Calculated band gap and formation energy of crystals that contain tin

The following table gathers calculated values of the band gap and formation energy for 11 crystals that contain tin. All of them come from PBEsol calculations carried out in ABINIT.

```
crystal,band gap (eV),formation energy (eV/atom)
ZrSnS4 (Cmmm),0.000,-0.882
Ag7Au2Sn3 (P3m1),0.000,0.061
AuSn2 (R-3m),0.000,-0.152
Si3Sn2C5 (R3m),0.719,0.297
Si3GeSn2N8 (R3m),1.441,-0.492
ZrTiSnPbO6 (Imm2),1.616,-2.433
SnSiO4 (Cmmm),2.058,-2.116
Ge3SnO8 (C2),2.765,-1.562
HfSi2SnO8 (I-4m2),2.859,-2.721
ZrHfSn2O8 (C222),3.197,-2.563
Li8GeSnO8 (Amm2),3.229,-1.959
```

Of the crystals in the table, Si3Sn2C5 has the highest formation energy, at 0.297 eV/atom, and HfSi2SnO8 the lowest, at −2.721 eV/atom. There is a general tendency for the band gap to be smaller where the formation energy is higher. The tendency breaks down for Si3Sn2C5 and ZrSnS4: Si3Sn2C5 has the higher formation energy of the two (0.297 eV/atom against −0.882 eV/atom), yet its band gap (0.719 eV) is larger than that of ZrSnS4 (0.000 eV). The 6 crystals that contain oxygen have a mean formation energy of −2.226 eV/atom, the others one of −0.234 eV/atom. Band gaps calculated with PBEsol are usually smaller than measured ones.